# Results for crystals that contain oxygen: effective electron mass and mean nearest-neighbour distance

For 10 crystals that contain oxygen, the effective electron mass and mean nearest-neighbour distance were calculated with LDA+U using SIESTA 5.4.2. The results are given in the table below. The values of mean atomic mass were taken from the formulas and were not part of the computed results.

```
crystal     structure  mean atomic mass (u)  electron mass (mₑ)  mean nearest-neighbour distance (Å)
RbNaTiO3         C2/c                 34.05                2.35                                 2.08
Sr2NiPtO6       P-3m1                 52.50                1.19                                 2.03
CaPbC2O6          R-3                 36.73                1.14                                 1.52
AlGaCu2O4       P-3m1                 35.97                0.51                                 1.86
SrTiSnPbO6       Pmmm                 55.74                0.40                                 2.13
TiSnPb2O6        P4mm                 67.70                0.39                                 2.05
TiGeSn2O8        Cmm2                 40.49                0.30                                 1.95
ZrTiPb2O6        Pmm2                 64.95                0.30                                 2.05
SnSiO4           Pmmm                 35.13                0.28                                 1.87
HfGeSn2O8        Cmm2                 51.38                0.26                                 1.97
```

The largest effective electron mass in the set belonged to RbNaTiO3, at 2.35 mₑ, while HfGeSn2O8 had the smallest effective electron mass, at 0.26 mₑ. The effective electron mass and the mean atomic mass did not show any consistent trend with respect to each other in this set. A mean effective electron mass of 0.33 mₑ was found for the 5 crystals that contain tin, against 1.10 mₑ for the others.